Crystals of two elements, calculated c-axis lattice thermal conductivity at 300 K, volume per atom and density

The table lists 9 crystals of two elements with their c-axis lattice thermal conductivity at 300 K, volume per atom and density, calculated with PET-MAD-S 1.6 in UPET. The mean atomic mass is not a calculated result. It follows from the formula.

| crystal | c-axis lattice thermal conductivity at 300 K (W/(m K)) | volume per atom (Å³) | mean atomic mass (u) | density (g/cm³) |
|---|---|---|---|---|
| CaSe (P6_3/mmc) | 19.68 | 32.006 | 59.5 | 3.1 |
| SiSe2 (I-42d) | 7.93 | 26.149 | 62.0 | 3.9 |
| ZnSe (wurtzite) | 19.52 | 22.784 | 72.2 | 5.3 |
| SiGe (R-3m) | 49.12 | 21.392 | 50.4 | 3.9 |
| La2O3 (R-3) | 2.47 | 18.771 | 65.2 | 5.8 |
| La2O3 (R-3c) | 5.05 | 17.532 | 65.2 | 6.2 |
| TiO2 (I4_1/amd) | 4.76 | 11.337 | 26.6 | 3.9 |
| ZrO2 (P4_2/nmc) | 3.91 | 11.308 | 41.1 | 6.0 |
| AlN (wurtzite) | 268.90 | 10.407 | 20.5 | 3.3 |

A tendency is seen for the c-axis lattice thermal conductivity at 300 K to be lower in crystals whose density is higher. Against the tendency, the c-axis lattice thermal conductivity at 300 K of ZnSe is higher than that of TiO2 (19.52 W/(m K) against 4.76 W/(m K)), although ZnSe has the higher density (5.3 g/cm³ against 3.9 g/cm³).

A further exception is found for La2O3 (R-3c) and La2O3 (R-3): La2O3 (R-3c) has the higher density (6.2 g/cm³ against 5.8 g/cm³), yet its c-axis lattice thermal conductivity at 300 K is higher than that of La2O3 (R-3) (5.05 W/(m K) against 2.47 W/(m K)). The c-axis lattice thermal conductivity at 300 K of AlN, 268.90 W/(m K), is the highest c-axis lattice thermal conductivity at 300 K in the table. At the other end stands La2O3 (R-3) with 2.47 W/(m K).